For 9 crystals that contain sulfur, the maximum atomic spin moments were calculated with LDA using GPAW, and the results are collected below. Crystal structures were taken from earlier r2SCAN relaxations. The mean atomic mass is not a calculated result but follows from the chemical formula.

| crystal | structure | mean atomic mass (u) | max. spin moment of an atom (μB) |
|---|---|---|---|
| NaCrS2 | R-3m | 34.8 | 2.74 |
| MnCr2S4 | spinel | 41.0 | 4.00 |
| Ti2Cr2CuAgS8 | Imm2 | 44.8 | 2.60 |
| Fe2TeS6 | P4_2/mnm | 48.0 | 1.83 |
| Cr2CdS4 | spinel | 49.2 | 2.73 |
| NiCu2SnS4 | I-4 | 54.1 | 0.55 |
| MnCdS2 | Cm | 57.9 | 4.06 |
| MnAlSbS | R3m | 58.9 | 4.16 |
| Rb4MoS4 | P-43m | 62.9 | 1.27 |

Values of maximum atomic spin moment range from 0.55 μB for NiCu2SnS4 to 4.16 μB for MnAlSbS. Within these crystals, the mean atomic mass gives little guide to the maximum atomic spin moment. For the 3 crystals that contain manganese, the mean maximum atomic spin moment comes to 4.07 μB. The other crystals average 1.95 μB.